Computed formation energy, mean nearest-neighbour distance, density of states near the Fermi level and Fermi velocity for crystals that contain titanium

In this section I turn to 11 crystals that contain titanium. Their formation energy, mean nearest-neighbour distance, density of states near the Fermi level and Fermi velocity, as listed below, come from calculations with PBEsol that I carried out in the unnamed code. Calculations of this kind do not show whether all of these crystals can be made, and some of them exist only on paper.

```
crystal,formation energy (eV/atom),mean nearest-neighbour distance (Å),DOS within 0.2 eV of the Fermi level (states/eV per atom),mean Fermi velocity (×10⁵ m/s)
TiWCO (R3m),-1.1529,2.082,0.2,6.2
TiWCN (R3m),-0.7971,2.115,0.3,6.3
LiTiO2 (R3m),-2.6451,2.047,0.4,4.1
TiMoC (R3m),-0.4666,2.089,0.7,2.6
TiAlCuIr (F-43m),-0.6499,2.614,0.8,2.8
Ti2AlRu (Heusler),-0.4353,2.684,0.9,2.3
Ti2Ni (P-3m1),-0.0881,2.567,1.1,3.1
TiTaMo2 (Cmm2),-0.0418,2.684,1.1,3.8
MgTi (P4/mmm),0.2358,2.885,1.1,3.1
TiRu3 (I4/mmm),-0.1521,2.675,1.2,3.5
TiW (Cmmm),-0.0276,2.706,1.3,4.2
```

Looking down the table, I see that the crystals with a larger mean nearest-neighbour distance mostly show a higher formation energy too. I note an exception in Ti2AlRu and Ti2Ni. Although Ti2AlRu has a larger mean nearest-neighbour distance (2.684 Å) than Ti2Ni (2.567 Å), its formation energy of -0.4353 eV/atom is lower than the -0.0881 eV/atom found for Ti2Ni. No crystal in the table exceeds MgTi in mean nearest-neighbour distance (2.885 Å), and none falls below LiTiO2 (2.047 Å).